# Table of longitudinal speed of sound, Poisson's ratio, elastic constant C44 and minimum optical phonon frequency for crystals that contain nitrogen

This table holds 8 crystals that contain nitrogen. For each one it gives the longitudinal speed of sound, Poisson's ratio, elastic constant C44 and minimum optical phonon frequency, as calculated with PBEsol in VASP 6.6.1.

| crystal | structure | longitudinal speed of sound (km/s) | Poisson's ratio | C44 (GPa) | min. optical phonon at Γ (cm⁻¹) |
|---|---|---|---|---|---|
| AlGaB2N4 | P3m1 | 10.04 | 0.26 | 122.0 | 134 |
| Zr2CN | R-3m | 8.38 | 0.21 | 195.0 | 172 |
| TaV2CN2 | P3m1 | 8.07 | 0.23 | 197.0 | 161 |
| Nb2WCN2 | P-6m2 | 7.61 | 0.25 | 214.9 | 137 |
| HfVCN | P4/mmm | 7.24 | 0.22 | 173.1 | 105 |
| Sc2AlInN4 | P3m1 | 6.97 | 0.35 | 57.9 | 84 |
| ZrHf2CN2 | I4mm | 6.76 | 0.22 | 162.3 | 136 |
| AlGa3P2N2 | P3m1 | 6.62 | 0.28 | 51.9 | 64 |

In most cases, a crystal with a higher elastic constant C44 also has a higher minimum optical phonon frequency. This is a tendency, not a law. Compare Nb2WCN2 and Zr2CN: elastic constant C44 214.9 GPa and 195.0 GPa, minimum optical phonon frequency 137 cm⁻¹ and 172 cm⁻¹. Here the crystal with the higher elastic constant C44 has the lower minimum optical phonon frequency, against the trend. The minimum optical phonon frequency ranges from 64 cm⁻¹ for AlGa3P2N2 to 172 cm⁻¹ for Zr2CN.

Some of these crystals exist only on paper. Calculations like these do not show which ones can be made.